**Calculated values of distance to the site's neighbours and maximum gap near the Fermi level for point defects in crystals that contain cadmium**

We report the distance to the site's neighbours and maximum gap near the Fermi level of 15 point defects in crystals that contain cadmium. Each value was calculated with r2SCAN+D3(BJ)-ATM, as implemented in the unnamed plane-wave code.

| crystal | crystal structure | defect | mean distance to neighbours (Å) | max. gap near the Fermi level (eV) |
|---|---|---|---|---|
| Zn3CdO4 | P3m1 | 4.17% Al | 1.804 | 0.229 |
| CdAg2SnSeS3 | Cm | Hg-doped, cell of 32 atoms | 2.603 | 0.303 |
| Zn2CdHgTe2Se2 | Pm | 25% Sb | 2.927 | 0.324 |
| Mg2ZnCdO4 | P4/mmm | P-doped, cell of 32 atoms | 2.380 | 0.336 |
| Ga4CdSb4Se | R3m | Bi-doped, cell of 40 atoms | 2.751 | 0.389 |
| AlCdBiTe | R3m | Se-doped, cell of 28 atoms | 2.637 | 0.461 |
| GaCdSbSe | R3m | 25% Ag | 2.642 | 0.630 |
| CdAg2SnSe2S2 | Fmm2 | 25% Zn | 2.417 | 0.701 |
| ZnCdHgS3 | Cm | As-doped, cell of 36 atoms | 2.552 | 0.879 |
| CdSiAs2 | I-42d | Ga-doped, cell of 40 atoms | 2.531 | 0.951 |
| Cd6Se5S | R3 | 16.7% Ag | 2.589 | 1.016 |
| Mg2ZnCd2HgTe6 | C2 | Bi-doped, cell of 36 atoms | 3.039 | 1.098 |
| CdTe | wurtzite | Cu-doped, cell of 36 atoms | 2.589 | 1.182 |
| CdSiP2 | I-42d | 10% Zn | 2.409 | 1.584 |
| Mg3Cd3Se5S | P3m1 | Cl-doped, cell of 48 atoms | 2.744 | 1.683 |

The largest maximum gap near the Fermi level in the set belongs to Cl-doped Mg3Cd3Se5S, at 1.683 eV, while Zn3CdO4 with 4.17% Al has the smallest maximum gap near the Fermi level, at 0.229 eV. In this table, the maximum gap near the Fermi level and the distance to the site's neighbours vary largely independently of each other.